Using CP2K 2026.2 and PBEsol, we calculated the lattice parameter c, density and volume per atom of 6 crystals of space group I-42d that contain nitrogen, and the table that follows lists them for each crystal.

| crystal | c (Å) | density (g/cm³) | volume per atom (Å³) |
|---|---|---|---|
| NaPN2 | 6.9989 | 3.121 | 10.904 |
| ZnSnN2 | 9.6842 | 6.367 | 13.829 |
| AgPN2 | 7.5425 | 6.314 | 10.970 |
| CuPN2 | 7.8034 | 5.324 | 9.554 |
| LiPN2 | 7.2505 | 2.920 | 9.372 |
| MgSiN2 | 8.0424 | 3.090 | 10.802 |

As a rule, though not without exceptions, the crystals whose density is higher are also those whose volume per atom is larger. You can see an exception in CuPN2 and NaPN2: CuPN2 has the higher density of the two, 5.324 g/cm³ compared with 3.121 g/cm³, and still its volume per atom (9.554 Å³) is smaller than that of NaPN2 (10.904 Å³).

Throughout this exercise we use the relation that density equals mean atomic mass over volume per atom. Expressing the mass in u and the volume in Å³, we multiply by 1.6605 to reach g/cm³. The density is highest for ZnSnN2, at 6.367 g/cm³, and lowest for LiPN2, at 2.920 g/cm³. Although the density of ZnSnN2 (6.367 g/cm³) is close to that of AgPN2 (6.314 g/cm³), the volume per atom is 13.829 Å³ for ZnSnN2 and 10.970 Å³ for AgPN2.